Density and volume per atom for a set of crystals of space group Cmmm

The table below gives the calculated density and volume per atom of 18 crystals of space group Cmmm, obtained with optB88-vdW in SIESTA. Note on the columns: the mean atomic mass is taken from the formula, not calculated.

\begin{tabular}{lrrr}
\hline
crystal & density (g/cm³) & mean atomic mass (u) & volume per atom (Å³) \\
\hline
Mg3ZnO4 & 4.3 & 25.3 & 9.7 \\
Al3InN4 & 5.3 & 31.5 & 9.8 \\
ScAl2InN4 & 5.2 & 33.7 & 10.7 \\
TiNbO4 & 5.0 & 34.1 & 11.3 \\
ZnCdH2F2 & 5.0 & 36.3 & 12.2 \\
Sc3InN4 & 5.3 & 38.2 & 11.9 \\
Zn2SnO4 & 6.0 & 44.8 & 12.3 \\
TaAlO4 & 7.1 & 45.3 & 10.6 \\
ScTaO4 & 6.7 & 48.3 & 12.1 \\
ZrTiNi4Si4 & 5.9 & 48.6 & 13.6 \\
TiBr2F2 & 3.3 & 49.1 & 24.4 \\
IrRuO4 & 9.2 & 59.5 & 10.8 \\
ZrHfNi4Si4 & 7.4 & 61.7 & 13.8 \\
TiMo & 7.5 & 71.9 & 15.9 \\
HfTiN & 9.5 & 80.1 & 14.0 \\
YRh2ReSi2 & 9.0 & 89.5 & 16.6 \\
YOs2ReSi2 & 11.8 & 118.6 & 16.7 \\
YIr2ReSi2 & 11.8 & 119.3 & 16.7 \\
\hline
\end{tabular}

Averaged over the 3 crystals that contain yttrium, the density is 10.9 g/cm³. For the others it is 6.2 g/cm³. On the whole, the density is higher where the mean atomic mass is higher. Not every pair fits. TiBr2F2 has a mean atomic mass of 49.1 u and Al3InN4 one of 31.5 u, yet the density of TiBr2F2 (3.3 g/cm³) is lower than that of Al3InN4 (5.3 g/cm³). With a volume per atom of 24.4 Å³ against 9.8 Å³ for Al3InN4, TiBr2F2 ends up less dense even though its atoms are heavier.

Some of these crystals exist only on paper, and calculations of this sort do not show which of them can be made.